Crystals of space group P-6m2: computed mean nearest-neighbour distance and minimum direct gap

The table lists mean nearest-neighbour distance and minimum direct gap for 6 crystals of space group P-6m2, calculated at the PBEsol level with VASP. The formula alone fixes the mean atomic mass, so this column is not a computed result.

```
crystal    mean atomic mass (u)  mean nearest-neighbour distance (Å)  minimum direct gap (eV)
MgPbSeS                      86                               2.7980                      0.9
Sc2ZnSnO6                    37                               2.0139                      0.5
Ca4Sb2Se                     69                               2.9576                      1.1
Al5GaN6                      24                               1.9061                      2.6
Y2GaInO6                     46                               2.0589                      2.6
ZnBeS2                       35                               2.1721                      2.1
```

- The mean nearest-neighbour distance tends to follow the mean atomic mass: a higher mean atomic mass usually comes with a larger mean nearest-neighbour distance.
- The tendency does not hold for MgPbSeS and Ca4Sb2Se. With a higher mean atomic mass (86 u against 69 u), MgPbSeS still has a smaller mean nearest-neighbour distance (2.7980 Å against 2.9576 Å).
- Ca4Sb2Se has the largest mean nearest-neighbour distance in the table (2.9576 Å), and Al5GaN6 has the smallest mean nearest-neighbour distance (1.9061 Å).